## Volume per atom and effective electron mass in a set of crystals of space group R3

Using Quantum ESPRESSO with PBE, we calculated the volume per atom and effective electron mass for 12 crystals of space group R3. The table shows what came out.

```
crystal         volume per atom (Å³)  electron mass (mₑ)
LuAl3O6                         9.68                0.39
K2BiSbO6                       16.98                0.52
KLiTa2O6                       12.81                0.66
Mg2GeSnO6                      10.88                0.30
MgZnSn2O6                      11.82                0.23
Li2TaNbSe6                     22.29                0.36
TiZn2GeO6                      10.49                0.91
AlGa5N6                        11.57                0.19
Sc2Al3GaIn2O12                 10.54                0.37
ZnCdSn2O6                      12.69                0.16
KNaTa2O6                       14.56                2.93
MgSeO                          15.20                0.86
```

For these crystals, the volume per atom and the effective electron mass seem to vary independently of each other. Taking only the 3 crystals that contain tantalum, we get a mean volume per atom of 16.55 Å³. The other crystals give 12.21 Å³. The largest volume per atom belongs to Li2TaNbSe6 (22.29 Å³). The smallest volume per atom belongs to LuAl3O6 (9.68 Å³).

It is worth keeping in mind that such calculations cannot tell us whether each of these crystals can be made, and a few exist only on paper.